This table holds formation energy and effective electron mass for 11 crystals that contain oxygen, all calculated in VASP 6.6.1 at the r2SCAN level.

| crystal | structure | formation energy (eV/atom) | electron mass (mₑ) |
|---|---|---|---|
| HgPb2TeO6 | Fm-3m | -1.0022 | 0.271 |
| Ba3Sn2O7 | I4/mmm | -2.6189 | 0.371 |
| KSbO3 | R-3 | -1.8433 | 0.449 |
| BaSr2Si6N2O12 | P-3 | -2.9459 | 0.504 |
| CaSO4 | Cmcm | -2.4369 | 0.521 |
| LaCdPO | R-3m | -2.0189 | 0.565 |
| Si3GeO8 | P1 | -2.6797 | 0.640 |
| ZrO2 | Pnma | -3.5822 | 1.156 |
| RbSn4P3O12 | F-43c | -2.1223 | 1.186 |
| La2Y2Sc2O9 | P3m1 | -3.7090 | 1.555 |
| HfO2 | Pca2_1 | -3.9070 | 1.883 |

The table shows effective electron mass falling as formation energy rises. Crystals with a higher formation energy mostly have a smaller effective electron mass. RbSn4P3O12 and BaSr2Si6N2O12 go against this tendency. RbSn4P3O12 has the higher formation energy (-2.1223 eV/atom against -2.9459 eV/atom), yet its effective electron mass is larger: 1.186 mₑ against 0.504 mₑ. The highest formation energy in the table belongs to HgPb2TeO6 (-1.0022 eV/atom), the lowest to HfO2 (-3.9070 eV/atom). Not all of these crystals are known to be makeable. Some are purely hypothetical, and these calculations cannot tell which can be made.